Using the unnamed code with PBEsol, we computed the density of states near the Fermi level, change in volume per atom and distance to the site's neighbours of 6 point defects in crystals that contain tungsten. The results are listed in the table.

| crystal | crystal structure | defect | DOS within 0.4 eV of the Fermi level (states/eV per atom) | change in volume (%) | mean distance to neighbours (Å) |
|---|---|---|---|---|---|
| WMo | CsCl type | 6.25% Pb | 0.514 | 1.41 | 2.83 |
| Ta2NbW5 | P2/m | 12.5% Hf | 0.586 | 0.43 | 2.81 |
| W | bcc | Zr-doped, cell of 32 atoms | 0.464 | 0.75 | 2.78 |
| WMoSi2Ge2 | Amm2 | Zr-doped, cell of 36 atoms | 0.252 | 1.56 | 2.71 |
| WSi2 | I4/mmm | Ir-doped, cell of 27 atoms | 0.344 | 1.39 | 2.62 |
| WP2 | Cmc2_1 | Se-doped, cell of 36 atoms | 0.187 | 0.74 | 2.27 |

At the top end, the density of states near the Fermi level of Ta2NbW5 with 12.5% Hf was 0.586 states/eV per atom. At the bottom end was Se-doped WP2, with a density of states near the Fermi level of 0.187 states/eV per atom. Crystals with a higher density of states near the Fermi level tended to have a larger distance to the site's neighbours as well. This did not hold for Ta2NbW5 with 12.5% Hf and WMo with 6.25% Pb. The density of states near the Fermi level of Ta2NbW5 with 12.5% Hf was higher, 0.586 states/eV per atom against 0.514 states/eV per atom, yet its distance to the site's neighbours was smaller, 2.81 Å against 2.83 Å.